Calculated values of mean nearest-neighbour distance and minimum direct gap for 14 films with (110) faces follow. Method: PBE, program: VASP.

```
crystal,crystal structure,film,mean nearest-neighbour distance (Å),minimum direct gap (eV)
RbBr(110),rock salt,14.9 Å,3.430,3.69
SiO2(110),I-42d,7.1 Å,1.589,3.60
Al2O3(110),C2/m,11.4 Å,1.773,3.34
InAgS2(110),I-42d,4.2 Å,2.436,2.12
Ga2AsP(110),Pmc2_1,3.4 Å,2.352,2.11
Na2Te(110),antifluorite,10.4 Å,3.100,2.11
Al2Ga3N5(110),–,"8 Å, Al at the surface",1.888,1.84
MgSnS2(110),P4/mmm,5.6 Å,2.554,1.52
GaCuSe2(110),I-42d,8.0 Å,2.389,0.99
Ca3BN3(110),P4/mmm,7.6 Å,1.892,0.89
SnS(110),rock salt,12.2 Å,2.673,0.86
ScN(110),rock salt,12.8 Å,2.151,0.68
Li5Zn7Ag2P7(110),–,"14 Å, Ag at the surface",2.469,0.57
SnPbTe2(110),P4/mmm,16.2 Å,3.144,0.35
```

No clear relation between mean nearest-neighbour distance and minimum direct gap appears in this table. RbBr(110) has the largest minimum direct gap in the table, 3.69 eV, and SnPbTe2(110) the smallest, 0.35 eV. InAgS2(110) and Li5Zn7Ag2P7(110) have nearly the same mean nearest-neighbour distance, 2.436 Å and 2.469 Å, but clearly different minimum direct gaps, 2.12 eV and 0.57 eV.